## Maximum gap near the Fermi level, distance to the site's neighbours and change in volume per atom of point defects in crystals that contain arsenic

The numbers in this table are calculated, not measured: maximum gap near the Fermi level, distance to the site's neighbours and change in volume per atom for 14 point defects in crystals that contain arsenic, from PBEsol runs in VASP.

| crystal | crystal structure | defect | max. gap near the Fermi level (eV) | mean distance to neighbours (Å) | change in volume (%) |
|---|---|---|---|---|---|
| AlGa2As3 | P3m1 | 4.17% Bi | 0.411 | 2.63 | 1.4 |
| Ga4As3P | P-43m | S-doped, cell of 32 atoms | 0.544 | 2.47 | 1.1 |
| CdSiAs2 | I-42d | Ag-doped, cell of 32 atoms | 0.549 | 2.55 | -0.6 |
| Ga3As2P | Imm2 | Se-doped, cell of 30 atoms | 0.643 | 2.55 | 2.2 |
| SrCaAsI | Pmm2 | 25% Ag, +1% biaxial strain in the (001) plane | 0.758 | 2.45 | -1.2 |
| Mg2AsCl | P3m1 | Si-doped, −1.2% biaxial strain in the (0001) plane, cell of 36 atoms | 0.770 | 2.60 | 0.7 |
| Al2AsP | Cm | 16.7% Cd | 0.785 | 2.58 | 2.8 |
| Al5SbAs2P2 | Imm2 | Sn-doped, cell of 30 atoms | 0.814 | 2.60 | 2.5 |
| Al4Ga2As5P | Cm | Sb-doped, cell of 36 atoms | 0.866 | 2.59 | 1.4 |
| AlAs | wurtzite | Sn-doped, cell of 36 atoms | 1.065 | 2.66 | 1.5 |
| Al4Ga3As5P2 | Cm | 12.5% Sn | 1.094 | 2.64 | 1.9 |
| Al5GaAs2P4 | Cm | Ge-doped, cell of 36 atoms | 1.169 | 2.43 | 0.8 |
| Al4AsP3 | R3m | S-doped, cell of 32 atoms | 1.305 | 2.44 | -1.2 |
| Al3AsP2 | Imm2 | 20% S | 1.392 | 2.43 | -1.4 |

The maximum gap near the Fermi level runs from 0.411 eV for AlGa2As3 with 4.17% Bi up to 1.392 eV for Al3AsP2 with 20% S. There is no obvious pattern linking maximum gap near the Fermi level to distance to the site's neighbours among these crystals. On average, the maximum gap near the Fermi level is 0.989 eV for the 9 crystals that contain aluminium and 0.653 eV for the others.